**Computed formation energy and density of states near the Fermi level for a set of crystals of four elements**

The formation energy and density of states near the Fermi level shown for these 10 crystals of four elements are calculated values, obtained with PBEsol in SIESTA 5.4.2. Mean atomic masses are fixed by the formula alone and are not outputs of the calculations.

| crystal | mean atomic mass (u) | formation energy (eV/atom) | DOS within 0.2 eV of the Fermi level (states/eV per atom) |
|---|---|---|---|
| CuAu2Pd3Sn2 (Pmm2) | 126.77 | -0.2721 | 0.38 |
| TaNb2WP4 (Amm2) | 84.31 | -0.9427 | 0.32 |
| Co3Pt2Si3Ge2 (P3m1) | 79.65 | 0.0439 | 0.86 |
| ZrAlCuAg (P4mm) | 72.41 | -0.2096 | 0.63 |
| TaAl2CoNi2 (Amm2) | 68.54 | -0.4401 | 0.57 |
| TaCrCN (P3m1) | 64.74 | -0.5842 | 0.47 |
| ZrTiTaAl5 (P4/mmm) | 56.87 | -0.3792 | 0.39 |
| HfTi2NbN4 (P4mm) | 52.89 | -1.9621 | 0.39 |
| Ti2TaC2N (P-3m1) | 52.45 | -1.3367 | 0.35 |
| HfMo2Si2N5 (R3m) | 49.66 | -0.8678 | 0.34 |

Across the table, formation energies run from -1.9621 eV/atom for HfTi2NbN4 to 0.0439 eV/atom for Co3Pt2Si3Ge2. Sorting the table by formation energy reveals a broad trend: crystals with a higher formation energy mostly have a higher density of states near the Fermi level too. CuAu2Pd3Sn2 and TaCrCN do not fit the pattern. The formation energy of CuAu2Pd3Sn2, -0.2721 eV/atom, is higher than that of TaCrCN, -0.5842 eV/atom, but its density of states near the Fermi level is lower: 0.38 states/eV per atom versus 0.47 states/eV per atom. HfMo2Si2N5 and HfTi2NbN4 likewise do not follow the rule. The formation energy of HfMo2Si2N5 is -0.8678 eV/atom and thus higher than that of HfTi2NbN4 at -1.9621 eV/atom, whereas the density of states near the Fermi level of HfMo2Si2N5, 0.34 states/eV per atom, is lower than that of HfTi2NbN4, 0.39 states/eV per atom.